Here we compare 6 crystals of space group P-4m2 that contain phosphorus in terms of their minimum optical phonon frequency and elastic constant C12. The values were computed with PBEsol, using the unnamed code.

```
crystal	min. optical phonon at Γ (cm⁻¹)	C12 (GPa)
Al3CuP2Se2	59.98	39.60
Al3CuP2S2	77.00	42.57
InBP2	113.30	39.54
Ga3CuP2S2	72.81	35.97
ZrTiCo2P2	167.12	123.29
Al3CuP2Te2	50.32	35.79
```

In this set, no crystal exceeds ZrTiCo2P2 in minimum optical phonon frequency (167.12 cm⁻¹), and none falls below Al3CuP2Te2 (50.32 cm⁻¹). There is a general tendency for the elastic constant C12 to be higher where the minimum optical phonon frequency is higher. A counterexample is provided by InBP2 and Al3CuP2Se2. With a minimum optical phonon frequency of 113.30 cm⁻¹, InBP2 lies above Al3CuP2Se2 at 59.98 cm⁻¹, but its elastic constant C12, at 39.54 GPa, is lower than the 39.60 GPa found for Al3CuP2Se2.